GPAW was used with WC to calculate volume per atom and formation energy. The calculations cover 17 crystals that contain copper. The table below gives the results. The mean atomic mass is fixed by the composition. The calculations play no part in it.

```
crystal,structure,mean atomic mass (u),volume per atom (Å³),formation energy (eV/atom)
In2CuAgS4,I-4,66,22.30,-0.4726
TlCu2BSe4,I-4,82,20.69,-0.1403
Cu3P,ReO3 type,55,20.40,0.3399
AlCu2BSe4,I-4,60,18.98,-0.3618
CuAgGe2,P-3m1,79,17.17,0.1009
TaCuAgPt,Pmmm,137,15.62,0.0152
NbCu,CsCl type,78,14.80,0.1858
CuAg,P4/mmm,86,14.15,0.0882
InNiCu2,F-43m,75,13.28,-0.0316
Al3CuRu2,P4/mmm,58,13.24,-0.5578
TiCu4Ag,F-43m,68,13.11,-0.0535
Cu2Pt,CdI2 type,107,12.95,-0.0914
TiCu4Ir,F-43m,82,12.45,-0.1572
MnCu3,Cu3Au type,61,12.15,0.1741
CaCuO2,P4/mmm,34,11.59,-1.8290
Cu7Si,Fm-3m,59,11.59,-0.0553
CoCu2,CdI2 type,62,11.11,0.1016
```

Knowing the formation energy of a crystal in this table says little about its mean atomic mass. Some of the crystals listed exist only on paper. These calculations cannot show whether all of them can be made.